Computed transverse speed of sound, bulk modulus and elastic constant C13 of crystals that contain nitrogen

Let's look at 10 crystals that contain nitrogen. We use SIESTA with PBE to calculate their transverse speed of sound, bulk modulus and elastic constant C13, and the table sums them up.

```
crystal,structure,transverse speed of sound (km/s),bulk modulus (GPa),C13 (GPa)
HfCuN2,P3m1,2.64,183.2,103
MgZnNF,P3m1,2.88,81.5,61
AlIn3N4,P3m1,3.11,126.8,79
ZnGeN2,R3m,3.52,150.4,74
HfMoN2,P-6m2,3.97,289.4,159
TaNbN2,P-6,4.03,293.8,148
ZrN,NiAs type,4.49,241.8,116
TaNbN2,P-6m2,4.52,331.8,142
TaVN2,P-6m2,4.66,326.6,132
YScAlN3,P3m1,4.93,189.7,88
```

When the bulk modulus goes up, the transverse speed of sound mostly goes up with it. One exception shows up with TaNbN2 (P-6) and YScAlN3: TaNbN2 (P-6) has the higher bulk modulus (293.8 GPa against 189.7 GPa), and still its transverse speed of sound is lower, 4.03 km/s against 4.93 km/s. The transverse speed of sound runs from 2.64 km/s for HfCuN2 up to 4.93 km/s for YScAlN3. We get a mean transverse speed of sound of 4.40 km/s for the 3 crystals that contain tantalum and 3.65 km/s for all the others.